The table lists the density of states near the Fermi level, maximum atomic spin moment and degree of spin polarisation near the Fermi level of 6 crystals of space group P6_3/mmc. All values were calculated with MS-PBEl in VASP 6.6.1. The geometries used here were relaxed with another method, PBEsol.

```
crystal,DOS within 0.2 eV of the Fermi level (states/eV per atom),max. spin moment of an atom (μB),degree of spin polarisation (%)
Mn3Sn,0.648,1.762,6
Mn3Ga,1.011,1.804,3
Mn3Al,0.847,1.867,1
Fe3Ge,0.491,2.252,17
GaFe3,0.540,2.307,45
Fe3Sn,0.559,2.412,6
```

- The degree of spin polarisation near the Fermi level ranges from 1 % for Mn3Al to 45 % for GaFe3.
- Crystals with a higher degree of spin polarisation near the Fermi level mostly have a lower density of states near the Fermi level.
- Compare Mn3Ga and Mn3Al. Mn3Ga has a higher degree of spin polarisation near the Fermi level, 3 % against 1 %. Yet its density of states near the Fermi level is higher, 1.011 states/eV per atom against 0.847 states/eV per atom.
- The mean degree of spin polarisation near the Fermi level is 3 % for the crystals that contain manganese. There are 3 of them. The mean for all other crystals is 23 %.